## Computed volume per atom and density for crystals of space group Amm2

The values below are calculated with r2SCAN in VASP and cover the volume per atom and density of 16 crystals of space group Amm2. The mean atomic mass follows from the formula alone and is not a result of the calculations.

```
crystal    mean atomic mass (u)  volume per atom (Å³)  density (g/cm³)
YNiC2                     42.91                  12.1            5.883
Ga4AsN3                   49.48                  14.0            5.877
BaSrTi2O6                 41.67                  12.6            5.483
GaIn3As4                  89.23                  27.0            5.481
Ga4PN3                    43.99                  13.5            5.422
InB3As4                   55.87                  17.3            5.360
Ge7Sn                     78.39                  24.3            5.356
AlIn3As4                  83.89                  27.0            5.165
Ga3AlAs4                  66.98                  22.8            4.881
GaIn3P4                   67.26                  24.3            4.588
Ga4P3N                    48.23                  17.9            4.484
Ga4AsP3                   55.84                  20.8            4.448
Ga3InP4                   55.99                  21.6            4.305
GaAl3As4                  56.29                  22.9            4.089
TiAl                      37.42                  16.1            3.869
BN                        12.41                   9.0            2.279
```

With 5.883 g/cm³, YNiC2 tops the table in density, and BN comes last with 2.279 g/cm³. The volume per atom and the density show no clear relation in this table. To convert from structure to density, we divide the mean atomic mass (u) by the volume per atom (Å³) and multiply by 1.6605, which gives g/cm³.